**Table: density of states near the Fermi level and mean nearest-neighbour distance, films that contain titanium**

The table lists density of states near the Fermi level and mean nearest-neighbour distance for 17 films that contain titanium, all calculated with r2SCAN in the unnamed plane-wave code.

| crystal | crystal structure | film | DOS within 0.2 eV of the Fermi level (states/eV per atom) | mean nearest-neighbour distance (Å) |
|---|---|---|---|---|
| TiB2(10-11) | P6/mmm | 10.1 Å | 0.29 | 1.92 |
| Ti6CN5(001) | Cmmm | 6.4 Å | 0.39 | 2.07 |
| TiWPC(11-20) | R3m | 9.4 Å | 0.46 | 2.16 |
| TiPtSi2(010) | Pmc2_1 | 14.0 Å | 0.53 | 2.40 |
| HfTiSi4(110) | F222 | 8.4 Å | 0.54 | 2.51 |
| TiN(001) | rock salt | 4.2 Å | 0.55 | 2.05 |
| Ti3MnB2C2(100) | – | 9 Å, Mn at the surface | 0.58 | 1.97 |
| TiSiGe(100) | C2/c | 6.4 Å | 0.58 | 2.56 |
| TiNiSi(001) | Pnma | 13.9 Å | 0.61 | 2.38 |
| Ti2Mo2CN(100) | I-4m2 | 4.2 Å | 0.65 | 2.02 |
| TiAlCoIr(110) | – | 8 Å, Ti at the surface | 0.75 | 2.50 |
| Ti3Al2Mo(10-10) | P-3m1 | 7.7 Å | 0.83 | 2.66 |
| TiCo2Hg(110) | Heusler | 8.6 Å | 0.90 | 2.42 |
| Ti3S2O(10-10) | – | 8 Å, O at the surface | 0.98 | 2.29 |
| TiCu(001) | – | 12 Å, Ti at the surface | 1.02 | 2.58 |
| Ti4Al3(0001) | P6_3/m | 6.7 Å | 1.09 | 2.74 |
| Ti3Au(111) | Cu3Au type | 9.3 Å | 1.44 | 2.83 |

Of all entries, Ti3Au(111) shows the highest density of states near the Fermi level (1.44 states/eV per atom) and TiB2(10-11) the lowest (0.29 states/eV per atom). Where the mean nearest-neighbour distance is larger, the density of states near the Fermi level tends to be higher as well. Against the trend, TiPtSi2(010) has a density of states near the Fermi level of 0.53 states/eV per atom, lower than the 0.65 states/eV per atom of Ti2Mo2CN(100), even though its mean nearest-neighbour distance of 2.40 Å is larger than the 2.02 Å of Ti2Mo2CN(100). A further case: mean nearest-neighbour distance is 2.56 Å for TiSiGe(100) and 2.29 Å for Ti3S2O(10-10), so TiSiGe(100) has the larger mean nearest-neighbour distance. Even so, the density of states near the Fermi level of TiSiGe(100) (0.58 states/eV per atom) is lower than that of Ti3S2O(10-10) (0.98 states/eV per atom). For the 4 entries that contain carbon, the mean density of states near the Fermi level comes to 0.52 states/eV per atom, against 0.78 states/eV per atom for the others.